Calculated formation energy, band gap and mean nearest-neighbour distance of crystals that contain beryllium

We begin with a table of 8 crystals that contain beryllium, giving the formation energy, band gap and mean nearest-neighbour distance of each as calculated with r2SCAN in the program VASP 6.6.1.

```
crystal             structure  formation energy (eV/atom)  band gap (eV)  mean nearest-neighbour distance (Å)
MgBeHg2Te4               P3m1                      -0.396            0.6                               2.6868
BeInAs               P6_3/mmc                      -0.026            0.0                               2.5699
ZnBe2Cd2Te5               R3m                      -0.450            1.7                               2.5690
Be2CdGe2               P4/nmm                       0.297            0.0                               2.4717
Be2GeSnAs4                I-4                      -0.244            0.9                               2.3295
Zn2BeSe2S                Imm2                      -0.904            2.6                               2.3064
BeHgF3       cubic perovskite                      -2.098            0.0                               2.0366
BeSiN2                 Pna2_1                      -1.440            5.8                               1.7427
```

Of all the crystals listed, MgBeHg2Te4 has the largest mean nearest-neighbour distance (2.6868 Å) and BeSiN2 the smallest (1.7427 Å). The mean nearest-neighbour distance and the formation energy broadly rise together: the crystals with a larger mean nearest-neighbour distance are, for the most part, those with a higher formation energy. Compare MgBeHg2Te4 with Be2CdGe2: MgBeHg2Te4 has the larger mean nearest-neighbour distance, 2.6868 Å as against 2.4717 Å, and yet its formation energy (-0.396 eV/atom) is lower than that of Be2CdGe2 (0.297 eV/atom).